Calculated values: volume per atom, band gap, effective hole mass and effective electron mass of crystals of space group P-43m

We calculated the volume per atom, band gap, effective hole mass and effective electron mass of 10 crystals of space group P-43m with PBE in VASP 6.6.1. The table collects the results.

| crystal | volume per atom (Å³) | band gap (eV) | hole mass (mₑ) | electron mass (mₑ) |
|---|---|---|---|---|
| Ga4As3P | 23.0 | 0.478 | 0.08 | 0.03 |
| GaAl3As4 | 23.6 | 1.022 | 0.18 | 0.14 |
| Li4Zn4AsP3 | 16.3 | 1.053 | 0.19 | 0.25 |
| Y2Mg3P4 | 27.0 | 1.429 | 0.57 | 0.45 |
| Hf4Ni4Si3Ge | 16.3 | 0.648 | 0.60 | 0.63 |
| NaLi4Tl3S4 | 25.2 | 0.990 | 0.76 | 0.51 |
| NbAg3S4 | 28.2 | 1.666 | 0.79 | 1.38 |
| NbTl6AsSe8 | 32.4 | 0.877 | 1.11 | 0.39 |
| Li4InAg3S4 | 19.7 | 1.028 | 1.24 | 0.72 |
| Rb4MoSe4 | 38.4 | 0.319 | 2.13 | 0.93 |

The data show no clear connection between the band gap and the effective electron mass. The volumes calculated with PBE usually exceed measured ones slightly, so the densities are slightly underestimated. These calculations do not show whether all of these crystals can be made, and some exist only on paper.